Debye temperature, elastic constant C11, Poisson's ratio and mean nearest-neighbour distance in a set of crystals of space group I-4m2 that contain oxygen

The table below gives the Debye temperature, elastic constant C11, Poisson's ratio and mean nearest-neighbour distance of 12 crystals of space group I-4m2 that contain oxygen, calculated with MACE-MPA-0 in MACE 0.3.16.

| crystal | elastic Debye temperature (K) | C11 (GPa) | Poisson's ratio | mean nearest-neighbour distance (Å) |
|---|---|---|---|---|
| TaNbB2O8 | 727.6 | 440 | 0.26 | 1.578 |
| YNbSi2O8 | 606.6 | 317 | 0.32 | 1.740 |
| LuTaSi2O8 | 569.9 | 389 | 0.30 | 1.726 |
| TaNbAl2O8 | 508.5 | 442 | 0.37 | 1.799 |
| TaNbGa2O8 | 495.7 | 412 | 0.35 | 1.862 |
| LaNbSi2O8 | 495.3 | 268 | 0.35 | 1.761 |
| ZrHfSiSnO8 | 455.2 | 312 | 0.36 | 1.859 |
| LaTaGe2O8 | 451.4 | 280 | 0.33 | 1.858 |
| HfGeO4 | 432.2 | 279 | 0.33 | 1.949 |
| HfNbO4 | 346.1 | 250 | 0.36 | 2.069 |
| SnSbO4 | 312.0 | 225 | 0.39 | 2.109 |
| Sr2CrMoO8 | 290.5 | 98 | 0.35 | 1.877 |

The highest Debye temperature in the table belongs to TaNbB2O8 (727.6 K). The lowest Debye temperature belongs to Sr2CrMoO8 (290.5 K). Taken as a whole, the table suggests that a lower Debye temperature usually accompanies a larger mean nearest-neighbour distance.

TaNbGa2O8 and LaTaGe2O8 illustrate an exception: the mean nearest-neighbour distance of TaNbGa2O8 (1.862 Å) is larger than that of LaTaGe2O8 (1.858 Å), but the Debye temperature of TaNbGa2O8 (495.7 K) is higher than that of LaTaGe2O8 (451.4 K). The comparison of HfNbO4 with Sr2CrMoO8 gives a further counter-example. The mean nearest-neighbour distance of HfNbO4 is larger (2.069 Å versus 1.877 Å), yet its Debye temperature is higher, at 346.1 K as opposed to 290.5 K. Averaged over the 5 crystals that contain tantalum, the Debye temperature is 550.6 K. For the remaining crystals the average is 419.7 K. TaNbGa2O8 and Sr2CrMoO8 have almost the same mean nearest-neighbour distance (1.862 Å and 1.877 Å) but a clearly different Debye temperature (495.7 K and 290.5 K). In the series TaNbB2O8 727.6 K, TaNbAl2O8 508.5 K, TaNbGa2O8 495.7 K, where one element is swapped for the next one down its group, every step brings a drop in the Debye temperature.